# Computed densities of selected crystals that contain indium

This table holds calculated densities for 11 crystals that contain indium. The calculations were done in the unnamed plane-wave code at the PBE level. The mean atomic mass in the table is not a result of the calculations. It follows directly from the formula.

| crystal | density (g/cm³) | mean atomic mass (u) |
|---|---|---|
| InFe2H3 (P-3m1) | 6.8 | 38 |
| ScInS3 (Immm) | 2.4 | 51 |
| AlInSbN2 (Pmm2) | 3.1 | 58 |
| InP (P-3m1) | 5.6 | 73 |
| LiIn4 (P-3m1) | 6.1 | 93 |
| In6O (P4/mmm) | 6.8 | 101 |
| In8H (I-4m2) | 6.6 | 102 |
| InSb3 (Fm-3m) | 7.3 | 120 |
| InSb3 (I4/mmm) | 7.1 | 120 |
| In3Bi2 (P-3m1) | 8.6 | 152 |
| Ta4In (I4/m) | 14.6 | 168 |

- There is a tendency for the mean atomic mass to be higher when the density is higher.
- One exception is InFe2H3. Its density is higher than that of InP (6.8 g/cm³ against 5.6 g/cm³), and still its mean atomic mass, at 38 u, is lower than that of InP, at 73 u.
- Although the atoms of InP are heavier than those of InFe2H3, InP is the less dense crystal. This is explained by the space its atoms occupy: the volume per atom is 21.70 Å³ for InP and 9.38 Å³ for InFe2H3. Since density is mean atomic mass over volume per atom, the larger volume outweighs the heavier atoms.
- The highest density in the table belongs to Ta4In, at 14.6 g/cm³. The lowest belongs to ScInS3, at 2.4 g/cm³.